## Computed lattice parameter a, Young's modulus and elastic constant C11 of crystals with the half-Heusler structure

Here we have 12 crystals with the half-Heusler structure, and the table gives their lattice parameter a, Young's modulus and elastic constant C11 as we calculate them with MACE-MPA-0 in MACE 0.3.16.

```
crystal,a (Å),Young's modulus (GPa),C11 (GPa)
LiInSn,6.7693,24.8,39.2
LiAgTe,6.6302,35.4,47.7
ZnGaAu,6.1383,21.3,73.7
LiTbPb,6.6607,80.1,85.4
MgAlAu,6.2389,63.2,97.0
LiAlGe,5.9939,82.9,98.9
YPdBi,6.7316,81.6,123.5
YAuSn,6.7499,97.3,126.5
InNiSb,6.3041,74.3,128.9
VMoSi,5.8150,63.7,167.2
VNiSi,5.4806,163.3,228.8
ZrCoP,5.6904,165.3,282.5
```

When the Young's modulus goes up, the elastic constant C11 mostly goes up with it. Compare LiAlGe with VMoSi. With 82.9 GPa against 63.7 GPa, LiAlGe has the higher Young's modulus, yet its elastic constant C11 of 98.9 GPa comes out lower than the 167.2 GPa we find for VMoSi. The Young's modulus runs from 21.3 GPa for ZnGaAu up to 165.3 GPa for ZrCoP.